Results for crystals that contain oxygen: volume per atom, band gap, density of states near the Fermi level and density

The unnamed code was used to calculate volume per atom, band gap, density of states near the Fermi level and density at the PBEsol level for 10 crystals that contain oxygen, and the table reports the values obtained.

| crystal | structure | volume per atom (Å³) | band gap (eV) | DOS within 0.2 eV of the Fermi level (states/eV per atom) | density (g/cm³) |
|---|---|---|---|---|---|
| MgCoPb2O4 | P4/mmm | 14.3 | 0.000 | 0.430 | 8.17 |
| MgCo3O4 | P4/mmm | 9.1 | 0.000 | 1.413 | 6.05 |
| Ba2TaRuO6 | P4/mmm | 13.1 | 0.000 | 0.311 | 8.27 |
| CaCoO2 | P4/mmm | 11.1 | 0.000 | 0.738 | 4.89 |
| NbVO4 | P-4m2 | 9.8 | 0.000 | 0.330 | 5.87 |
| In4Te3O3 | Cm | 22.8 | 0.000 | 0.030 | 6.49 |
| InAuO | Cmme | 19.7 | 0.000 | 0.095 | 9.20 |
| ZnCdCu2O4 | P4/mmm | 10.4 | 0.000 | 0.489 | 7.39 |
| SrHfFe2O6 | Imm2 | 10.7 | 0.000 | 0.527 | 7.35 |
| TaIrO4 | Cmmm | 11.2 | 0.000 | 0.252 | 10.83 |

Volume per atom ranges from 9.1 Å³ for MgCo3O4 to 22.8 Å³ for In4Te3O3. Crystals with a higher density of states near the Fermi level mostly have a smaller volume per atom. CaCoO2 and NbVO4 deviate from this tendency. CaCoO2 has the higher density of states near the Fermi level of the two (0.738 states/eV per atom against 0.330 states/eV per atom), yet its volume per atom is larger than that of NbVO4 (11.1 Å³ against 9.8 Å³).